For each of 18 point defects in crystals that contain selenium, we calculated the substitution energy, distance to the site's neighbours and change in volume per atom with PBE+D3(BJ), using VASP.

```
crystal        crystal structure                                                                defect  substitution energy (eV)  mean distance to neighbours (Å)  change in volume (%)
In4TeSe2S                   P3m1                                            Bi-doped, cell of 32 atoms                       1.1                            2.930                  -0.6
Mo2TeSe2S                   P3m1  Bi-doped, +1.6% biaxial strain in the (0001) plane, cell of 24 atoms                       1.3                            2.879                   0.3
TaNbSe3S                    P3m1                                            Te-doped, cell of 36 atoms                       0.8                            2.791                   0.9
Ta2Se                     P4/nmm                                            Nb-doped, cell of 24 atoms                      -0.2                            2.779                  -0.2
Al2SeS                       R3m                                            Br-doped, cell of 32 atoms                       1.2                            2.684                   1.0
Hf3TiSe8                    P2/m                                            As-doped, cell of 24 atoms                       1.8                            2.647                  -1.1
Sc2BiSbTe2Se4                 P1                                             P-doped, cell of 30 atoms                       0.7                            2.644                  -2.2
Ti2Se3S                     P3m1                                            Sc-doped, cell of 24 atoms                       0.0                            2.640                   1.2
Zr2Te2SeS                   P3m1                                            As-doped, cell of 24 atoms                       1.0                            2.621                   0.5
NbWSe4                      Pmma                                            As-doped, cell of 24 atoms                       1.5                            2.563                  -0.6
TiSn3Se5S3                  P3m1                                            Ga-doped, cell of 36 atoms                       0.5                            2.558                  -2.2
NbW2MoSe8                  P-6m2                                            As-doped, cell of 36 atoms                       1.5                            2.548                  -0.4
GeSeS                       P3m1                                            Ta-doped, cell of 27 atoms                      -2.1                            2.524                   2.6
Sb4SeS5                       Cm                                            Ti-doped, cell of 30 atoms                      -2.3                            2.524                  -1.2
ReSnSeS3                    P3m1                                            Ta-doped, cell of 24 atoms                      -2.3                            2.511                   0.0
SiSe2                       Ibam                                            Br-doped, cell of 36 atoms                       0.9                            2.490                  -0.5
Sn4Se3S5                    P3m1                                            Al-doped, cell of 36 atoms                      -0.5                            2.467                  -3.1
WMoSe2S2                   P-3m1                                            Fe-doped, cell of 36 atoms                       2.4                            2.380                  -0.8
```

Set against the distance to the site's neighbours, the substitution energy of these crystals shows no evident trend.

Each defect is neutral, and its energy is for atoms exchanged with the pure elements.